**Computed Poisson's ratio, density and Young's modulus in crystals that contain silicon**

The table below lists the Poisson's ratio, density and Young's modulus of 13 crystals that contain silicon, all calculated with PBEsol in Quantum ESPRESSO.

| crystal | structure | Poisson's ratio | density (g/cm³) | Young's modulus (GPa) |
|---|---|---|---|---|
| ZnSiS3 | Cc | 0.22 | 3.1 | 61.0 |
| ZrSi | Pnma | 0.23 | 5.7 | 243.6 |
| LaCu2Si2 | Fmmm | 0.24 | 6.5 | 189.2 |
| Sr2Si | Pnma | 0.25 | 3.5 | 46.1 |
| ScZrCo4Si4 | Cmmm | 0.26 | 6.1 | 273.6 |
| ZrPtSi | Pnma | 0.27 | 10.9 | 281.1 |
| CaSiN2 | I-42d | 0.27 | 3.4 | 197.3 |
| W3Si | Pm-3n | 0.28 | 16.4 | 386.6 |
| MnSi | CsCl type | 0.29 | 6.5 | 311.4 |
| AlRu4Si3 | Im-3m | 0.30 | 8.6 | 320.7 |
| WSiAs | P4/nmm | 0.30 | 10.4 | 222.1 |
| ZnSiO3 | Amm2 | 0.32 | 3.6 | 115.9 |
| NiIrSi2 | Pmc2_1 | 0.33 | 9.8 | 205.0 |

Among these crystals, W3Si has the highest Young's modulus, at 386.6 GPa, while Sr2Si has the lowest, at 46.1 GPa. Crystals with a higher density tend to have a higher Young's modulus as well. Not every pair follows this pattern. Although WSiAs has a higher density than MnSi, 10.4 g/cm³ versus 6.5 g/cm³, its Young's modulus of 222.1 GPa is lower than that of MnSi, which is 311.4 GPa.